# Results for effective electron mass and band gap of crystals of space group C2/m

The following table gives the calculated effective electron mass and band gap of 7 crystals of space group C2/m. The calculations were carried out with WC in SIESTA 5.4.2. All calculations were performed on structures that had been relaxed with PBE beforehand. The column of mean atomic masses is derived from the formulae and does not depend on the calculations.

```
crystal    electron mass (mₑ)  mean atomic mass (u)  band gap (eV)
Al2O3                    0.37                 20.39           4.30
Mg2As2O7                 0.39                 28.22           2.87
Sr2MgB2O6                0.47                 28.83           4.48
Ga2O3                    0.21                 37.49           1.78
ZnSnO3                   0.25                 46.42           1.54
In2O3                    0.12                 55.53           0.54
Lu2O3                    0.38                 79.59           3.89
```

At one end of the range lies Sr2MgB2O6, with a band gap of 4.48 eV, and at the other end lies In2O3, with a band gap of 0.54 eV. The effective electron mass and the band gap are broadly related in the same sense, a larger effective electron mass usually going with a larger band gap. Comparison of Mg2As2O7 with Al2O3 shows a departure from this pattern. The effective electron mass of Mg2As2O7 is larger (0.39 mₑ compared with 0.37 mₑ), whereas its band gap is smaller (2.87 eV compared with 4.30 eV). In the series Al2O3 4.30 eV, Ga2O3 1.78 eV, In2O3 0.54 eV, in which a single element is replaced by the next one down its group, the band gap falls at each step.